# Calculated maximum zone-centre phonon frequency without LO shift and formation energy for crystals of space group I4mm

This table holds calculated maximum zone-centre phonon frequency without LO shift and formation energy for 6 crystals of space group I4mm. The method is MACE-MPA-0, and the program is MACE.

| crystal | max. phonon at Γ, no LO shift (cm⁻¹) | formation energy (eV/atom) |
|---|---|---|
| ZrHfZn | 170 | −0.19 |
| TaVSe5 | 278 | −0.26 |
| CoPt3Si4 | 365 | −0.54 |
| SrSn2PbO6 | 707 | −1.93 |
| HfTiGe2O6 | 826 | −2.39 |
| CaYScO4 | 681 | −3.33 |

Crystals with a higher formation energy mostly have a lower maximum zone-centre phonon frequency without LO shift. Compare SrSn2PbO6 and CaYScO4. The formation energy of SrSn2PbO6 is higher, −1.93 eV/atom against −3.33 eV/atom, but its maximum zone-centre phonon frequency without LO shift is higher: 707 cm⁻¹ against 681 cm⁻¹. The formation energy ranges from −3.33 eV/atom for CaYScO4 up to −0.19 eV/atom for ZrHfZn.